For 20 crystals of three elements, the table gives volume per atom and minimum direct gap. The values come from r2SCAN calculations that I run in VASP. The mean atomic mass is not a calculated result. It follows from the formula alone.

\begin{tabular}{lrrr}
\hline
crystal & mean atomic mass (u) & volume per atom (Å³) & minimum direct gap (eV) \\
\hline
Li2HN (R3m) & 7.22 & 8.18 & 3.327 \\
CaMgF4 (P4/mmm) & 23.40 & 11.65 & 7.195 \\
CaCo2O4 (Pnma) & 31.71 & 9.35 & 1.224 \\
MgZn3O4 (R-3m) & 35.56 & 9.65 & 2.275 \\
AlInO3 (R32) & 37.96 & 10.56 & 3.539 \\
Zr3Ge3N8 (R3) & 43.12 & 12.80 & 2.701 \\
Zr3SnO8 (C2/m) & 43.36 & 12.72 & 3.157 \\
SrZrO3 (R-3c) & 45.37 & 13.99 & 4.309 \\
AlIn2N3 (I-4m2) & 49.77 & 13.69 & 0.867 \\
K3TeF (Pm-3m) & 52.78 & 29.04 & 3.122 \\
CaBiO3 (P2\_1/c) & 59.41 & 14.45 & 1.553 \\
BaMoS4 (I4\_1/a) & 60.25 & 28.61 & 1.388 \\
K3SbBr6 (Fm-3m) & 71.85 & 40.14 & 3.175 \\
Al5GaSb6 (P-4m2) & 77.93 & 29.44 & 1.271 \\
MgCd2Se3 (I-4m2) & 81.01 & 27.97 & 1.659 \\
Cd4PbS5 (C2/m) & 81.71 & 21.48 & 1.935 \\
RbBiS2 (R-3m) & 89.64 & 28.83 & 2.077 \\
KBaI3 (Pnma) & 111.43 & 49.81 & 4.561 \\
CdPbSe2 (P6\_3mc) & 119.39 & 30.55 & 1.634 \\
Ba4Te3S (Pm-3m) & 120.52 & 41.57 & 2.079 \\
\hline
\end{tabular}

The mean atomic mass and the volume per atom mostly go together. A higher mean atomic mass usually comes with a larger volume per atom. Compare Cd4PbS5 with K3TeF. The mean atomic mass is 81.71 u for Cd4PbS5 and 52.78 u for K3TeF. The volume per atom is 21.48 Å³ and 29.04 Å³. So Cd4PbS5 has the higher mean atomic mass and yet the smaller volume per atom. The volume per atom is largest for KBaI3, at 49.81 Å³, and smallest for Li2HN, at 8.18 Å³. Of the crystals in the table, 3 contain barium. Their mean volume per atom is 40.00 Å³, against 19.09 Å³ for the others.